Here are the calculated minimum direct gap, mean nearest-neighbour distance and electron affinity for 14 films that contain oxygen, obtained with r2SCAN in the unnamed code.

```
crystal         crystal structure    film  minimum direct gap (eV)  mean nearest-neighbour distance (Å)  electron affinity (eV)
CoAgO2(11-20)                R-3m   4.3 Å                     0.22                                 1.90                     4.6
Bi2SO2(001)                  Pnnm   5.7 Å                     0.40                                 2.25                     4.6
LaBiTeO2(100)                I4mm   6.1 Å                     0.41                                 2.45                     4.2
ZrTiO4(100)                  Pmma   7.8 Å                     3.32                                 1.92                     4.1
YNbO4(100)                   P2_1  10.2 Å                     3.30                                 1.99                     3.8
Li3SbO4(100)               I4/mmm   6.2 Å                     2.15                                 1.98                     3.8
SrCaTi2O6(100)              I-42m   8.1 Å                     2.85                                 1.98                     3.5
Ca2SnO4(100)                 Pbam   5.7 Å                     2.02                                 2.11                     3.5
Ti3Pb2O8(110)                C2/m  10.6 Å                     2.96                                 1.94                     3.0
MgZnO2(110)                P4/mmm  17.0 Å                     3.46                                 2.11                     2.6
CuScO2(11-20)                R-3m   6.4 Å                     2.61                                 1.86                     1.8
Mg4ZnO5(010)                 Immm   6.3 Å                     3.28                                 2.09                     1.8
Ba3ZnN2O(110)              P4/mmm  11.5 Å                     0.69                                 2.26                     1.7
Li2O(311)            antifluorite   5.5 Å                     2.74                                 1.77                     1.2
```

- The mean nearest-neighbour distance is largest for LaBiTeO2(100) (2.45 Å) and smallest for Li2O(311) (1.77 Å).
- Across these crystals, the mean nearest-neighbour distance says little about the minimum direct gap.
- Close in mean nearest-neighbour distance (1.90 Å for CoAgO2(11-20), 1.92 Å for ZrTiO4(100)), the two differ clearly in minimum direct gap: 0.22 eV and 3.32 eV.